We report the band gap, mean nearest-neighbour distance and formation energy of 13 crystals of space group P4/mmm, calculated at the HSE06 level with VASP.

<table>
<tr><th>crystal</th><th>band gap (eV)</th><th>mean nearest-neighbour distance (Å)</th><th>formation energy (eV/atom)</th></tr>
<tr><td>CeSnO4</td><td>2.077</td><td>2.25</td><td>−2.47</td></tr>
<tr><td>MgScNO</td><td>1.999</td><td>2.18</td><td>−2.41</td></tr>
<tr><td>Al4CuIr</td><td>0.000</td><td>2.52</td><td>−0.50</td></tr>
<tr><td>NbCo2Ru</td><td>0.000</td><td>2.59</td><td>0.13</td></tr>
<tr><td>NaSr2AuO4</td><td>3.170</td><td>2.19</td><td>−1.82</td></tr>
<tr><td>CaSn2PbO6</td><td>3.431</td><td>2.19</td><td>−1.78</td></tr>
<tr><td>SrCa2PN</td><td>1.163</td><td>2.59</td><td>−0.98</td></tr>
<tr><td>Ca2MgPN</td><td>0.326</td><td>2.40</td><td>−0.99</td></tr>
<tr><td>TaCo2Ru</td><td>0.000</td><td>2.60</td><td>0.07</td></tr>
<tr><td>Mg3BN3</td><td>1.323</td><td>1.75</td><td>−0.89</td></tr>
<tr><td>Ca2HfTiO6</td><td>3.250</td><td>2.10</td><td>−3.31</td></tr>
<tr><td>Co2RuMo</td><td>0.000</td><td>2.55</td><td>0.38</td></tr>
<tr><td>ZrSnPb2O6</td><td>3.586</td><td>2.21</td><td>−1.97</td></tr>
</table>

Among the 6 crystals that contain oxygen, the mean band gap is 2.919 eV. The remaining crystals have a mean of 0.402 eV. The band gap and the formation energy broadly move in opposite directions: where the former is larger, the latter is usually lower. CaSn2PbO6 and CeSnO4 run counter to this tendency. The band gap of CaSn2PbO6 (3.431 eV) exceeds that of CeSnO4 (2.077 eV), whereas the formation energy of CaSn2PbO6 (−1.78 eV/atom) is higher than that of CeSnO4 (−2.47 eV/atom).